**Calculated volume per atom and density of crystals of three elements**

Calculations with PET-OMAD-S in UPET 0.3.1 give the volume per atom and density for the 9 crystals of three elements in the table below. The mean atomic mass column is read off the formula of each crystal and was not calculated.

```
crystal,mean atomic mass (u),volume per atom (Å³),density (g/cm³)
TaWO4 (Cmmm),71.46,11.323,10.480
AuAsO2 (R-3m),75.97,14.264,8.844
Ti3PtSi4 (Pm),56.38,14.432,6.487
Li4Br3Cl (Pm-3m),37.87,19.011,3.307
Ga2HgS4 (Ama2),66.90,22.355,4.969
SrCd2Si2 (P-3m1),73.72,24.304,5.037
Cd4HgS5 (I-4m2),81.05,24.849,5.416
SnPbS4 (I-4),75.69,27.529,4.566
Rb2Mg5Sn3 (I4/mmm),64.86,29.561,3.643
```

Of all the crystals in the table, TaWO4 has the highest density, 10.480 g/cm³, and Li4Br3Cl the lowest, 3.307 g/cm³. As a rule of thumb, a higher density goes with a smaller volume per atom in this table, with some exceptions.

Cd4HgS5 and Li4Br3Cl go against the tendency. Although the density of Cd4HgS5 is higher (5.416 g/cm³ versus 3.307 g/cm³), its volume per atom is larger than that of Li4Br3Cl (24.849 Å³ versus 19.011 Å³). The mean atomic mass explains the result. For Cd4HgS5 it is 81.05 u, for Li4Br3Cl only 37.87 u, and this difference outweighs the larger volume per atom of Cd4HgS5, so Cd4HgS5 is denser.